Worked example: maximum gap near the Fermi level, change in volume per atom and distance to the site's neighbours of point defects in crystals that contain tin

In this exercise we work with 6 point defects in crystals that contain tin, whose maximum gap near the Fermi level, change in volume per atom and distance to the site's neighbours were computed at the LDA level in the unnamed code.

| crystal | crystal structure | defect | max. gap near the Fermi level (eV) | change in volume (%) | mean distance to neighbours (Å) |
|---|---|---|---|---|---|
| TiTl4SnF12 | P-3m1 | Pb-doped, cell of 36 atoms | 2.6 | 0.540 | 2.8897 |
| BaSrTiSnO6 | F-43m | K-doped, cell of 40 atoms | 3.3 | -0.517 | 2.8308 |
| Sr2HfSnO6 | C2/m | 4.17% F | 3.2 | 1.831 | 2.2445 |
| Si7SnC8 | F-43m | 3.12% As | 1.1 | 2.112 | 2.2400 |
| Si3SnC4 | P-43m | Al-doped, cell of 64 atoms | 1.7 | -0.866 | 1.9786 |
| Cd2SnO4 | Pbam | Al-doped, cell of 28 atoms | 0.8 | -2.894 | 1.9405 |

As a rule, though not without exceptions, a larger distance to the site's neighbours goes together with a larger maximum gap near the Fermi level in this table. Pb-doped TiTl4SnF12 runs against this trend. Its distance to the site's neighbours is larger than that of K-doped BaSrTiSnO6 (2.8897 Å against 2.8308 Å), yet its maximum gap near the Fermi level is smaller (2.6 eV against 3.3 eV). Similar distance to the site's neighbours does not guarantee similar maximum gap near the Fermi level, as Sr2HfSnO6 with 4.17% F (2.2445 Å, 3.2 eV) and Si7SnC8 with 3.12% As (2.2400 Å, 1.1 eV) show. The distance to the site's neighbours ranges from 1.9405 Å for Al-doped Cd2SnO4 up to 2.8897 Å for Pb-doped TiTl4SnF12.